Crystals that contain oxygen compared by density and volume per atom

Calculations with PET-OMAD-S+D3(BJ) in UPET give the density and volume per atom shown here. The set holds 14 crystals that contain oxygen. Unlike the other values, the mean atomic mass is not computed. It is read off the formula.

| crystal | density (g/cm³) | volume per atom (Å³) | mean atomic mass (u) |
|---|---|---|---|
| Si3GeO8 (Cmmm) | 4.85 | 8.1 | 23.7 |
| AlGaIn2O6 (R3) | 6.54 | 10.7 | 42.2 |
| LuNbO4 (C2/m) | 6.29 | 14.6 | 55.3 |
| PbTiO3 (cubic perovskite) | 8.53 | 11.8 | 60.6 |
| SiO2 (Fddd) | 2.43 | 13.7 | 20.0 |
| SnSO (P-4m2) | 5.20 | 17.7 | 55.6 |
| YAl2InO6 (R32) | 5.98 | 9.8 | 35.4 |
| LaOF (half-Heusler) | 6.10 | 15.8 | 58.0 |
| TiO2 (rutile) | 4.35 | 10.2 | 26.6 |
| AlCuO2 (R-3m) | 5.24 | 9.7 | 30.6 |
| CaZnC2O6 (R-3) | 3.58 | 10.5 | 22.5 |
| SrTiO3 (R-3) | 4.82 | 12.6 | 36.7 |
| Li7SbO6 (R3) | 3.55 | 8.9 | 19.0 |
| Sr2TiSnO6 (Fm-3m) | 5.90 | 12.3 | 43.8 |

The highest density belongs to PbTiO3 (8.53 g/cm³). The lowest density belongs to SiO2 (2.43 g/cm³). Look at mean atomic mass and density side by side. A higher mean atomic mass usually comes with a higher density. One exception is SnSO compared with AlGaIn2O6. The mean atomic mass of SnSO is higher (55.6 u against 42.2 u). Its density, 5.20 g/cm³, is still lower than the 6.54 g/cm³ of AlGaIn2O6. Of the two, SnSO has the heavier atoms. Still, it is the less dense one. Its atoms take up more room: 17.7 Å³ per atom against 10.7 Å³ for AlGaIn2O6. Density is mean atomic mass over volume per atom, so this explains it. The same happens with SrTiO3 and AlCuO2. Here SrTiO3 has a higher mean atomic mass (36.7 u, compared with 30.6 u for AlCuO2). Its density, however, is lower. The values are 4.82 g/cm³ for SrTiO3 and 5.24 g/cm³ for AlCuO2. Although its atoms are heavier, SrTiO3 is less dense than AlCuO2. The reason lies in the volumes. Each atom in SrTiO3 takes up 12.6 Å³, each in AlCuO2 only 9.7 Å³. Dividing mean atomic mass by volume per atom gives the density.